# Ionisation energy and electron affinity across films that contain sulfur

For 18 films that contain sulfur, we calculated the ionisation energy and electron affinity with PBE, using GPAW 26.7.0, and collect the results here. The structures had been relaxed beforehand with r2SCAN.

| crystal | crystal structure | film | ionisation energy (eV) | electron affinity (eV) |
|---|---|---|---|---|
| MgCdSeS(11-20) | P3m1 | 6.3 Å | 6.189 | 3.756 |
| ZnS(001) | P4_2/mnm | 11.4 Å | 6.066 | 3.609 |
| CdS(110) | zinc blende | 12.4 Å | 5.982 | 4.483 |
| Zn2BeSeS2(010) | Imm2 | 11.1 Å | 5.828 | 3.160 |
| SnSeS(110) | Imma | 10.6 Å | 5.798 | 5.178 |
| CdHgS2(100) | Pca2_1 | 10.8 Å | 5.785 | 4.628 |
| CdHgTeS(11-20) | P3m1 | 8.7 Å | 5.524 | 4.346 |
| MgS(001) | rock salt | 12.9 Å | 5.494 | 2.724 |
| CuInS2(110) | I-42d | 9.7 Å | 5.087 | 4.418 |
| CrCuS2(11-20) | R3m | 6.9 Å | 4.868 | 4.828 |
| PbS(11-20) | P6_3mc | 4.1 Å | 4.839 | 3.071 |
| NaYS2(11-20) | R-3m | 9.8 Å | 4.714 | 2.842 |
| MgPbS2(010) | Pmmn | 14.2 Å | 4.671 | 3.279 |
| GeSnSeS(11-20) | R3m | 4.0 Å | 4.638 | 3.487 |
| BaS(11-20) | NiAs type | 4.4 Å | 4.617 | 2.234 |
| Pb2SeS(11-20) | R-3m | 4.3 Å | 4.566 | 2.953 |
| K2S(111) | antifluorite | 17.0 Å | 3.062 | 1.113 |
| CsCrS2(11-20) | R-3m | 7.3 Å | 2.710 | 2.524 |

Of all entries, SnSeS(110) has the largest electron affinity, at 5.178 eV, and K2S(111) the smallest, at 1.113 eV. Broadly, a larger electron affinity goes with a higher ionisation energy in this set. CrCuS2(11-20) runs against this trend: its electron affinity is larger than that of ZnS(001) (4.828 eV against 3.609 eV), yet its ionisation energy, at 4.868 eV, is lower than the 6.066 eV of ZnS(001). Likewise, the ionisation energy of GeSnSeS(11-20) is lower than that of MgS(001) (4.638 eV against 5.494 eV), even though GeSnSeS(11-20) has the larger electron affinity, 3.487 eV compared with 2.724 eV. For the 4 crystals that contain cadmium, the mean electron affinity is 4.303 eV, compared with 3.244 eV for all other entries.